Maximum gap near the Fermi level, distance to the site's neighbours and change in volume per atom computed for point defects in crystals that contain aluminium

The following table gives calculated values of maximum gap near the Fermi level, distance to the site's neighbours and change in volume per atom for 10 point defects in crystals that contain aluminium. All calculations used PBEsol and were run in VASP.

```
crystal     crystal structure                      defect  max. gap near the Fermi level (eV)  mean distance to neighbours (Å)  change in volume (%)
Al3GaO6                    R3  In-doped, cell of 40 atoms                               4.399                             2.13                  1.92
AlGaO3                    R-3  Sn-doped, cell of 40 atoms                               3.253                             2.17                  2.93
Al2O3                    C2/m   N-doped, cell of 30 atoms                               2.891                             1.85                  0.91
ScAlIn2O6                  R3  Ge-doped, cell of 40 atoms                               2.442                             1.95                  1.53
AlGa2N3                  P3m1                    16.7% Zn                               2.274                             2.02                  0.78
AlP               zinc blende  Cd-doped, cell of 32 atoms                               1.391                             2.51                  1.11
Al3In2AsP4                R3m  Mg-doped, cell of 40 atoms                               1.209                             2.49                 −0.41
Zn3AlGaO6                 R3m  Si-doped, cell of 44 atoms                               1.193                             1.74                 −0.82
AlCuSe2                 I-42d  Te-doped, cell of 32 atoms                               0.924                             2.55                  1.51
Al2Ga6As7P               P3m1  Zn-doped, cell of 48 atoms                               0.556                             2.43                 −0.30
```

The largest maximum gap near the Fermi level in the table belongs to In-doped Al3GaO6, with 4.399 eV. The smallest belongs to Zn-doped Al2Ga6As7P, with 0.556 eV. In general, the larger the maximum gap near the Fermi level, the larger the change in volume per atom, although the trend is not strict. Compare AlGa2N3 with 16.7% Zn and Te-doped AlCuSe2: the maximum gap near the Fermi level is 2.274 eV for AlGa2N3 with 16.7% Zn and 0.924 eV for Te-doped AlCuSe2, so AlGa2N3 with 16.7% Zn has the larger maximum gap near the Fermi level. Its change in volume per atom, however, is smaller: 0.78 % against 1.51 %. The mean maximum gap near the Fermi level is 2.836 eV over the 5 crystals that contain oxygen and 1.271 eV over the rest.